Maximum atomic spin moment and maximum gap near the Fermi level for a set of point defects in crystals that contain nitrogen

The following table contains calculated values of the maximum atomic spin moment and maximum gap near the Fermi level for 6 point defects in crystals that contain nitrogen. The calculations were carried out in VASP 6.6.1 with r2SCAN-L. Prior to these calculations, all structures were relaxed with r2SCAN.

<table>
<tr><th>crystal</th><th>crystal structure</th><th>defect</th><th>max. spin moment of an atom (μB)</th><th>max. gap near the Fermi level (eV)</th></tr>
<tr><td>BN</td><td>wurtzite</td><td>Cu-doped, cell of 48 atoms</td><td>0.715</td><td>4.7</td></tr>
<tr><td>Si3N4</td><td>P6_3/m</td><td>Nb-doped, cell of 42 atoms</td><td>0.680</td><td>2.0</td></tr>
<tr><td>MgCN2</td><td>R-3m</td><td>In-doped, cell of 64 atoms</td><td>0.421</td><td>2.3</td></tr>
<tr><td>AlN</td><td>wurtzite</td><td>Na-doped, cell of 48 atoms</td><td>0.370</td><td>3.7</td></tr>
<tr><td>Ge2N2O</td><td>Cmc2_1</td><td>In-doped, cell of 40 atoms</td><td>0.217</td><td>2.6</td></tr>
<tr><td>ZnSiN2</td><td>Pna2_1</td><td>In-doped, cell of 32 atoms</td><td>0.131</td><td>2.9</td></tr>
</table>

The maximum atomic spin moment and the maximum gap near the Fermi level do not appear to be related in any clear way here.